# Point defects in crystals that contain cobalt: defect formation energy and density of states near the Fermi level

For 12 point defects in crystals that contain cobalt, the defect formation energy and density of states near the Fermi level were calculated with PBE using VASP. The results are collected in the following table.

```
crystal     crystal structure                                                      defect  defect formation energy (eV)  DOS within 0.4 eV of the Fermi level (states/eV per atom)
TiAl2Co3                 Pmma           Co-on-Al antisite (site 2 of 2), cell of 24 atoms                           1.7                                                      0.630
Co2NiSi6               I4/mmm                           Si interstitial, cell of 46 atoms                           2.6                                                      0.219
Co3NiSi8                 Cmmm           Si-on-Co antisite (site 2 of 2), cell of 24 atoms                           2.9                                                      0.247
CoNi3Si8                Pm-3m                         Si-on-Ni antisite, cell of 24 atoms                           3.1                                                      0.280
Al4CoCu2Ir               Cmm2                                Co vacancy, cell of 31 atoms                           2.2                                                      0.189
NbAlCo2                P4/mmm                         Al-on-Nb antisite, cell of 32 atoms                          -0.3                                                      0.780
CoNiSi4                P4/mmm                         Si-on-Ni antisite, cell of 24 atoms                           3.0                                                      0.262
MnCoNi6                P4/mmm                                Mn vacancy, cell of 31 atoms                           1.8                                                      1.221
CoSi2                fluorite                                Si vacancy, cell of 47 atoms                           2.2                                                      0.438
CoNiSi2                  P2_1  Si vacancy (next to 4 Co, 3 Ni and 6 Si), cell of 31 atoms                           0.6                                                      0.351
TaNbCo4                 F-43m                         Nb-on-Ta antisite, cell of 24 atoms                           0.2                                                      1.538
Co3W                 P6_3/mmc                          Co-on-W antisite, cell of 24 atoms                           0.7                                                      0.923
```

The defect formation energy ranges from -0.3 eV for the Al-on-Nb antisite in NbAlCo2 to 3.1 eV for the Si-on-Ni antisite in CoNi3Si8. The data suggest an inverse link between defect formation energy and density of states near the Fermi level, in the sense that a lower density of states near the Fermi level is mostly found together with a higher defect formation energy.

Against this tendency, the Si-on-Ni antisite in CoNi3Si8 has a higher defect formation energy than the Co vacancy in Al4CoCu2Ir (3.1 eV and 2.2 eV) but a higher density of states near the Fermi level (0.280 states/eV per atom and 0.189 states/eV per atom). Separating out the 6 crystals that contain silicon gives a mean defect formation energy of 2.4 eV for this subset and 1.1 eV for the others.